For 17 crystals of two elements, we calculated the volume per atom, minimum direct gap, effective electron mass and elastic constant C44 with rev-vdW-DF2, using VASP, and the results are collected in the table below.

| crystal | volume per atom (Å³) | minimum direct gap (eV) | electron mass (mₑ) | C44 (GPa) |
|---|---|---|---|---|
| HSe (P4_12_12) | 17.86 | 2.40 | 0.613 | 12.2 |
| MoSe2 (P6_3/mmc) | 20.50 | 1.42 | 0.557 | 16.8 |
| GaS (P6_3/mmc) | 21.81 | 1.53 | 0.184 | 9.4 |
| ZrS2 (CdI2 type) | 22.38 | 1.45 | 0.595 | 11.1 |
| HfSe2 (CdI2 type) | 24.83 | 1.39 | 0.418 | 12.5 |
| GeH (P-3m1) | 17.72 | 0.72 | 0.050 | 8.0 |
| As2O3 (Fd-3m) | 16.32 | 4.05 | 1.134 | 13.1 |
| MgCl2 (CdI2 type) | 22.06 | 5.39 | 0.368 | 5.5 |
| AlSb (wurtzite) | 29.85 | 0.97 | 0.151 | 22.2 |
| HS (P4_12_12) | 15.61 | 3.45 | 1.537 | 9.4 |
| SI2 (rutile) | 36.95 | 0.97 | 0.377 | 0.3 |
| WTe2 (P6_3/mmc) | 25.47 | 1.00 | 0.420 | 21.1 |
| AlN (wurtzite) | 10.54 | 4.19 | 0.303 | 112.8 |
| BAs (P-6m2) | 18.31 | 0.67 | 0.337 | 5.7 |
| HfS2 (CdI2 type) | 21.96 | 1.80 | 0.561 | 11.4 |
| WS2 (P6_3/mmc) | 17.98 | 1.80 | 0.529 | 17.5 |
| PbS (rock salt) | 26.52 | 0.39 | 0.146 | 19.2 |

No clear connection between the effective electron mass and the elastic constant C44 emerges from these values.